### Calculated values of entropy at 298 K and density of states near the Fermi level for crystals that contain ruthenium

For 7 crystals that contain ruthenium, the entropy at 298 K and density of states near the Fermi level were calculated with PBEsol using VASP. The results are tabulated below.

| crystal | structure | entropy at 298 K (J/(K·mol of atoms)) | DOS within 0.2 eV of the Fermi level (states/eV per atom) |
|---|---|---|---|
| TaGaRu2 | Heusler | 30.3 | 0.1 |
| Al3Ru2 | I4/mmm | 23.3 | 0.3 |
| Al2NiRu | P4/mmm | 24.6 | 0.3 |
| YRu2Ge2 | I4/mmm | 32.4 | 0.6 |
| Ru2Si | P-62m | 27.2 | 0.7 |
| TiRu6Mo | P4/mmm | 33.2 | 1.2 |
| AgRu3 | P4/mmm | 34.4 | 1.3 |

Crystals with a higher entropy at 298 K mostly had a higher density of states near the Fermi level as well. An exception appeared between TaGaRu2 and Al3Ru2. The entropy at 298 K was 30.3 J/(K·mol of atoms) for TaGaRu2 and 23.3 J/(K·mol of atoms) for Al3Ru2, but the density of states near the Fermi level was 0.1 states/eV per atom and 0.3 states/eV per atom, so the density of states near the Fermi level of TaGaRu2 was lower. The density of states near the Fermi level was highest for AgRu3, with 1.3 states/eV per atom, and lowest for TaGaRu2, with 0.1 states/eV per atom.